### Maximum atomic spin moment and gap between filled and empty levels, aluminium vacancies

The table lists maximum atomic spin moment and gap between filled and empty levels for 10 aluminium vacancies, calculated with r2SCAN in the unnamed code. Before these runs, each structure was relaxed with PBEsol.

| crystal | crystal structure | defect | max. spin moment of an atom (μB) | gap between filled and empty levels (eV) |
|---|---|---|---|---|
| ScZnAlO4 | R3m | Al vacancy, cell of 27 atoms | 0.34 | 0.000 |
| AlGaCu2O4 | C2/m | Al vacancy, +2.4% biaxial strain in the (10-10) plane, cell of 31 atoms | 0.29 | 0.000 |
| LaAlO3 | R-3c | Al vacancy, cell of 39 atoms | 0.22 | 0.000 |
| LiAl5O8 | Pmna | Al vacancy (site 3 of 3), cell of 27 atoms | 0.44 | 0.000 |
| Al2GaN3 | P3m1 | Al vacancy (site 4 of 4), cell of 47 atoms | 0.52 | 0.131 |
| Al4As3P | Amm2 | Al vacancy (next to 4 As), cell of 63 atoms | 0.25 | 0.196 |
| AlPO4 | I-4 | Al vacancy, −1% biaxial strain in the (001) plane, cell of 29 atoms | 0.45 | 0.259 |
| AlGa3O6 | Cm | Al vacancy, cell of 39 atoms | 0.59 | 0.299 |
| TaVAl2O8 | Cm | Al vacancy (site 1 of 2), cell of 35 atoms | 0.62 | 0.411 |
| AlN | wurtzite | Al vacancy, +2.4% biaxial strain in the (0001) plane, cell of 47 atoms | 0.48 | 0.845 |

Mean gap between filled and empty levels: 0.138 eV for the 7 crystals that contain oxygen, 0.391 eV for the others. A larger maximum atomic spin moment generally goes with a larger gap between filled and empty levels here, though not in every case. Compare the Al vacancy in LiAl5O8 and the Al vacancy in Al4As3P. The Al vacancy in LiAl5O8 has a larger maximum atomic spin moment (0.44 μB vs 0.25 μB), but its gap between filled and empty levels is smaller: 0.000 eV vs 0.196 eV. The Al vacancy in Al2GaN3 and the Al vacancy in AlPO4 give another counterexample. The maximum atomic spin moment of the Al vacancy in Al2GaN3, 0.52 μB, is larger than the 0.45 μB of the Al vacancy in AlPO4, while the gap between filled and empty levels of the Al vacancy in Al2GaN3, 0.131 eV, is smaller than the 0.259 eV of the Al vacancy in AlPO4.